Using PBEsol in VASP, we calculated the volume per atom, density and formation energy of 13 crystals that contain chromium, and the results are listed below. The column for mean atomic mass is taken from the formula of each crystal, not from the calculations.

| crystal | volume per atom (Å³) | density (g/cm³) | mean atomic mass (u) | formation energy (eV/atom) |
|---|---|---|---|---|
| Li2CrGeS6 (R3) | 17.52 | 3.135 | 33 | -0.5267 |
| Mg2CrMoO8 (Amm2) | 12.58 | 3.570 | 27 | -2.2855 |
| CrCoO4 (Pnma) | 10.34 | 4.681 | 29 | -1.4835 |
| TiCrAlC (P3m1) | 12.07 | 4.776 | 35 | -0.4933 |
| TiCrSi2 (Imm2) | 13.12 | 4.936 | 39 | -0.3828 |
| NbCrTe2O10 (P4) | 12.64 | 5.255 | 40 | -1.5295 |
| CrW2MoO12 (Amm2) | 13.60 | 5.402 | 44 | -1.9421 |
| CrWO6 (P4/mbm) | 12.18 | 5.656 | 41 | -1.7357 |
| NbCr4C5 (R-3m) | 8.87 | 6.757 | 36 | -0.0184 |
| TiCr2MoC2 (P4mm) | 10.64 | 7.073 | 45 | -0.3489 |
| Cr6Ge5P (R32) | 13.10 | 7.461 | 59 | -0.0611 |
| LuCrO3 (Pnma) | 10.32 | 8.852 | 55 | -2.9542 |
| Cr6GaPb (Pm-3) | 12.92 | 9.461 | 74 | 0.2714 |

At the top end of the density range sits Cr6GaPb with 9.461 g/cm³, and at the bottom end sits Li2CrGeS6 with 3.135 g/cm³. There is a general tendency for the mean atomic mass to be higher in crystals whose density is higher. Exceptions exist. Take NbCr4C5: its density, 6.757 g/cm³, is higher than that of NbCrTe2O10, 5.255 g/cm³. Yet its mean atomic mass, 36 u, is lower than that of NbCrTe2O10, 40 u. Although the atoms of NbCrTe2O10 are heavier than those of NbCr4C5, NbCrTe2O10 is less dense. This comes down to volume alone: 12.64 Å³ per atom against 8.87 Å³. Density is mean atomic mass divided by volume per atom, and here the volume difference wins.